Here we have 10 crystals of space group C2/m that contain carbon, and for each one the table lists the Young's modulus and Poisson's ratio, all calculated with MACE-MPA-0 in MACE 0.3.16.

```
crystal,Young's modulus (GPa),Poisson's ratio
CaCd2C3N6,65.16,0.365
W6C5,247.80,0.277
Ta2V2CN3,342.63,0.257
Ti6CN5,458.93,0.213
Si5C,114.12,0.250
TaWSiC,248.20,0.339
Zr3CN2,401.43,0.235
Zr5CN4,375.00,0.249
Hf5NbC6,493.64,0.219
HfNbAl4C6,191.24,0.314
```

If we look down the Poisson's ratio column, CaCd2C3N6 has the highest Poisson's ratio, 0.365, while Ti6CN5 has the lowest Poisson's ratio, 0.213. As a rough rule in this table, a higher Young's modulus goes along with a lower Poisson's ratio, with some exceptions. One exception is TaWSiC against Si5C: TaWSiC has the higher Young's modulus (248.20 GPa against 114.12 GPa), yet its Poisson's ratio is higher, 0.339 against 0.250. A pair worth pointing out is W6C5 and TaWSiC, whose Young's modulus is nearly equal at 247.80 GPa and 248.20 GPa while their Poisson's ratio clearly isn't, at 0.277 and 0.339.